# Screening of films with (001) faces: ionisation energy, electron affinity and band gap

For each of 12 films with (001) faces, the ionisation energy, electron affinity and band gap given in the table were obtained from revPBE calculations carried out with GPAW 26.7.0. Prior to these calculations, all structures were relaxed with PBEsol.

```
crystal,crystal structure,film,ionisation energy (eV),electron affinity (eV),band gap (eV)
AlN(001),–,"10 Å, Al at the surface",4.63,1.32,3.31
Al3In2N5(001),–,"10 Å, In at the surface",1.88,1.60,0.28
Sc2Al3N5(001),–,"10 Å, Sc at the surface",2.28,1.81,0.47
ZrSO(001),P2_13,11.4 Å,4.61,2.62,1.99
ZrO2(001),P2_1/c,7.8 Å,6.98,3.01,3.97
SnTe(001),rock salt,6.3 Å,3.73,3.10,0.62
PbS(001),rock salt,17.7 Å,4.22,3.23,0.99
SiGeN2O(001),P2_1,4.8 Å,6.23,3.58,2.64
Sc3In2N5(001),–,"11 Å, In at the surface",3.83,3.59,0.24
Si(001),C2/m,"14.1 Å, H-capped",4.73,3.92,0.81
Sc3Al2N5(001),–,"11 Å, Al at the surface",5.23,4.93,0.29
Ga2O3(001),C2/m,11.3 Å,6.72,5.53,1.19
```

Of all entries, ZrO2(001) has the highest ionisation energy and Al3In2N5(001) the lowest ionisation energy, at 6.98 eV and 1.88 eV respectively. In the majority of cases, the crystals of higher ionisation energy are also those of larger band gap. An exception is Sc3Al2N5(001). Its ionisation energy (5.23 eV) is higher than that of PbS(001) (4.22 eV), yet its band gap, 0.29 eV, is smaller than the 0.99 eV of PbS(001). A further exception concerns Ga2O3(001) and AlN(001): Ga2O3(001) has the higher ionisation energy (6.72 eV against 4.63 eV), yet its band gap is smaller than that of AlN(001) (1.19 eV against 3.31 eV). Crystals that contain oxygen, 4 in number, show a mean ionisation energy of 6.13 eV, while the others show 3.82 eV.